For 8 elemental crystals, the Fermi velocity and density of states near the Fermi level were calculated with PBE+D3, using GPAW 26.7.0, and are collected in the table below.

| crystal | mean Fermi velocity (×10⁵ m/s) | DOS within 0.2 eV of the Fermi level (states/eV per atom) |
|---|---|---|
| Cd (hcp) | 13.31 | 0.236 |
| Si (I4_1/amd) | 12.61 | 0.353 |
| Cd (P6/mmm) | 13.27 | 0.371 |
| Ga (fcc) | 16.37 | 0.379 |
| In (I4/mmm) | 15.04 | 0.438 |
| In (hcp) | 13.76 | 0.476 |
| Se (Pm-3m) | 15.89 | 0.496 |
| In (P6/mmm) | 10.79 | 0.530 |

No crystal in the table has a density of states near the Fermi level above that of In (P6/mmm), which is 0.530 states/eV per atom, and none has one below that of Cd (hcp), which is 0.236 states/eV per atom. Comparing the Fermi velocity with the density of states near the Fermi level, no clear pattern appears in these data. The Fermi velocity of Cd (hcp) (13.31 ×10⁵ m/s) is close to that of Cd (P6/mmm) (13.27 ×10⁵ m/s). Their density of states near the Fermi level, however, differs clearly, at 0.236 states/eV per atom against 0.371 states/eV per atom. The 3 crystals that contain indium have a mean density of states near the Fermi level of 0.481 states/eV per atom. For the others, the mean is 0.367 states/eV per atom.